In the unnamed code, with r2SCAN, the work function and maximum atomic spin moment were calculated for 8 films that contain chromium, and the table reports the results. Relaxation of the crystal structures had been done beforehand with PBEsol.

```json
[
  {"crystal": "Mn2CrFePd2Si2(110)", "crystal structure": "–", "film": "8 Å, Cr at the surface", "work function (eV)": 4.447, "max. spin moment of an atom (μB)": 4.0},
  {"crystal": "MnCrNiPd(110)", "crystal structure": "–", "film": "8 Å, Cr at the surface", "work function (eV)": 4.369, "max. spin moment of an atom (μB)": 3.7},
  {"crystal": "CrTe(11-20)", "crystal structure": "NiAs type", "film": "10.1 Å", "work function (eV)": 4.205, "max. spin moment of an atom (μB)": 3.7},
  {"crystal": "CrCoSi2(001)", "crystal structure": "P2_1", "film": "9.0 Å", "work function (eV)": 3.930, "max. spin moment of an atom (μB)": 3.0},
  {"crystal": "Ti3Cr2N5(100)", "crystal structure": "C2/m", "film": "17.0 Å", "work function (eV)": 3.745, "max. spin moment of an atom (μB)": 2.1},
  {"crystal": "Li10V3Cr2Al5O20(100)", "crystal structure": "–", "film": "10 Å, Cr at the surface", "work function (eV)": 3.576, "max. spin moment of an atom (μB)": 2.6},
  {"crystal": "Nb4CrN5(001)", "crystal structure": "I4/mmm", "film": "11.0 Å", "work function (eV)": 3.126, "max. spin moment of an atom (μB)": 2.5},
  {"crystal": "ZrTi3CrN5(110)", "crystal structure": "I4mm", "film": "6.4 Å", "work function (eV)": 2.732, "max. spin moment of an atom (μB)": 2.6}
]
```

Among these crystals, Mn2CrFePd2Si2(110) has the largest maximum atomic spin moment, at 4.0 μB, while Ti3Cr2N5(100) has the smallest, at 2.1 μB. Crystals with a larger work function mostly have a larger maximum atomic spin moment as well.

Compare Ti3Cr2N5(100) and ZrTi3CrN5(110). Although the work function of Ti3Cr2N5(100) is larger (3.745 eV against 2.732 eV), its maximum atomic spin moment (2.1 μB) is smaller than the 2.6 μB of ZrTi3CrN5(110). Of the entries, 3 contain nitrogen, and their mean maximum atomic spin moment is 2.4 μB, compared with 3.4 μB for the remaining crystals.